### Maximum gap near the Fermi level and maximum atomic spin moment of point defects in crystals that contain oxygen from calculation

For 15 point defects in crystals that contain oxygen, the following table gives the maximum gap near the Fermi level and maximum atomic spin moment. These values come from calculations with PBE+D3, carried out in SIESTA 5.4.2. It should be kept in mind that the geometries come from a prior relaxation with PBEsol.

\begin{tabular}{lrrrr}
\hline
crystal & crystal structure & defect & max. gap near the Fermi level (eV) & max. spin moment of an atom (μB) \\
\hline
ZnCdO2 & R3m & Cd vacancy, cell of 27 atoms & 0.317 & 0.33 \\
SnO2 & Pbca & Sn vacancy, cell of 47 atoms & 0.743 & 0.66 \\
LiLa4AuO8 & Cmmm & H interstitial, cell of 29 atoms & 0.926 & 0.40 \\
In2O3 & R-3c & In vacancy, cell of 29 atoms & 0.959 & 0.56 \\
SnSiO4 & Cmmm & N-doped, cell of 24 atoms & 1.089 & 0.74 \\
MgZnO2 & P3m1 & Zn vacancy, cell of 35 atoms & 2.112 & 0.31 \\
AlGaIn2O6 & R3 & In vacancy (site 1 of 2), cell of 39 atoms & 2.119 & 0.45 \\
La2O3 & P-3m1 & N-doped, +1.5\% biaxial strain in the (0001) plane, cell of 30 atoms & 2.377 & 0.86 \\
AlGaO3 & R3c & Ge-doped, cell of 40 atoms & 2.922 & 0.29 \\
GeO2 & P4\_12\_12 & 25\% Ga & 3.209 & 0.22 \\
CaH2CClO3 & C2/m & Cl vacancy, cell of 31 atoms & 3.213 & 0.18 \\
MgZnSiO4 & Imma & Zn vacancy, cell of 27 atoms & 3.569 & 0.24 \\
SiGeO4 & C222\_1 & Ga-doped, cell of 24 atoms & 4.222 & 0.18 \\
Li3Al2GaO6 & C2/m & Li-on-Al antisite, cell of 36 atoms & 4.967 & 0.25 \\
Mg2P2O7 & C2/m & 16.7\% Ge & 5.063 & 0.29 \\
\hline
\end{tabular}

The table suggests that the maximum atomic spin moment runs against the maximum gap near the Fermi level, so that a larger maximum gap near the Fermi level generally goes along with a smaller maximum atomic spin moment. Compare N-doped La2O3 with the Cd vacancy in ZnCdO2: N-doped La2O3 has the larger maximum gap near the Fermi level, 2.377 eV against 0.317 eV, while its maximum atomic spin moment of 0.86 μB is larger than the 0.33 μB of the Cd vacancy in ZnCdO2.